## Results for films with (11-20) faces: ionisation energy, electron affinity and band gap

The table below lists the ionisation energy, electron affinity and band gap of 20 films with (11-20) faces, which I calculated with WC in SIESTA. The structures used here are those obtained from an earlier relaxation with PBEsol.

```
crystal	crystal structure	film	ionisation energy (eV)	electron affinity (eV)	band gap (eV)
InBSbP(11-20)	P3m1	5.8 Å	4.814	4.56	0.25
GaInN2(11-20)	P3m1	8.4 Å	5.340	4.53	0.81
CdSiN2(11-20)	R3m	7.8 Å	5.033	4.50	0.54
Al4C3(11-20)	R-3m	5.0 Å	4.598	4.39	0.20
AlGa4AsP4(11-20)	R3m	7.8 Å	5.282	4.16	1.13
GaN(11-20)	wurtzite	14.3 Å	5.861	3.95	1.91
VGaC2(11-20)	P6_3mc	6.6 Å	4.375	3.87	0.50
In2TeC(11-20)	R3m	3.9 Å	4.961	3.83	1.14
GeSn2Te2Se(11-20)	P3m1	4.3 Å	4.677	3.80	0.88
AlAs(11-20)	wurtzite	16.0 Å	5.280	3.76	1.52
Al4GaAs2P3(11-20)	R3m	3.9 Å	5.670	3.67	2.00
CaCd2As2(11-20)	P-3m1	8.7 Å	4.179	3.61	0.57
ZnBe3Se2S2(11-20)	R3m	7.2 Å	6.064	3.56	2.51
GaIn4As5(11-20)	R3m	4.2 Å	5.136	3.51	1.63
Si(11-20)	P6_3/mmc	9.6 Å, H-capped	4.751	3.48	1.27
AlCuO2(11-20)	P6_3/mmc	4.3 Å	4.854	3.45	1.40
MgCdTe2(11-20)	P3m1	9.2 Å	5.617	3.35	2.26
Si3Sn(11-20)	R3m	6.0 Å, H-capped	4.749	3.35	1.40
SiGe2Sn(11-20)	R3m	4.1 Å, H-capped	4.926	2.96	1.97
Si2Ge3Sn(11-20)	P3m1	4.1 Å, H-capped	4.944	2.86	2.08
```

Looking at the electron affinities and band gaps together, a larger electron affinity is mostly accompanied by a smaller band gap. For GaN(11-20) and CaCd2As2(11-20), the trend is reversed: GaN(11-20) has the larger electron affinity of the two (3.95 eV and 3.61 eV), but the band gap of GaN(11-20) (1.91 eV) is larger than that of CaCd2As2(11-20) (0.57 eV).

I also find the tendency broken for Al4GaAs2P3(11-20) and Si3Sn(11-20). Here Al4GaAs2P3(11-20) has an electron affinity of 3.67 eV and Si3Sn(11-20) one of 3.35 eV, so the electron affinity of Al4GaAs2P3(11-20) is larger, but the band gap of Al4GaAs2P3(11-20) is larger, at 2.00 eV against 1.40 eV. InBSbP(11-20) has the largest electron affinity in the table, at 4.56 eV, while the smallest electron affinity, 2.86 eV, belongs to Si2Ge3Sn(11-20).